I calculated the effective electron mass and minimum direct gap of 11 crystals that contain gallium with PBE, using VASP, and put the results in the table below. The mean atomic mass in the table is taken from the formula and is not a calculation result.

| crystal | structure | electron mass (mₑ) | mean atomic mass (u) | minimum direct gap (eV) |
|---|---|---|---|---|
| Al2GaSb2As | Pm | 0.048 | 74 | 0.389 |
| AlGa4As5 | I-4m2 | 0.029 | 68 | 0.437 |
| Ga5In2P7 | R3m | 0.081 | 57 | 0.793 |
| GaInS3 | C2/m | 0.121 | 56 | 0.668 |
| Al3Ga2As4P | R3m | 0.088 | 55 | 0.877 |
| Ga6P5N | C222 | 0.098 | 49 | 0.755 |
| Sc2GaInS6 | P-3m1 | 0.133 | 47 | 0.404 |
| Ga4InN5 | R3m | 0.092 | 46 | 0.521 |
| Sc2GaInN4 | R3m | 0.204 | 41 | 1.220 |
| Al6GaBP8 | P-42m | 0.230 | 31 | 1.405 |
| AlGaO3 | R-3c | 0.303 | 29 | 2.840 |

The minimum direct gap ranges from 0.389 eV for Al2GaSb2As up to 2.840 eV for AlGaO3. Crystals with a higher mean atomic mass mostly have a smaller minimum direct gap, though not in every case. It doesn't hold for every pair. For Ga5In2P7 I get a mean atomic mass of 57 u and a minimum direct gap of 0.793 eV, for Sc2GaInS6 a mean atomic mass of 47 u and a minimum direct gap of 0.404 eV, so Ga5In2P7 has the higher mean atomic mass but its minimum direct gap is larger. Al3Ga2As4P and Ga4InN5 break the trend as well. Al3Ga2As4P has the higher mean atomic mass of the two (55 u vs. 46 u), but its minimum direct gap of 0.877 eV is larger than the 0.521 eV I get for Ga4InN5.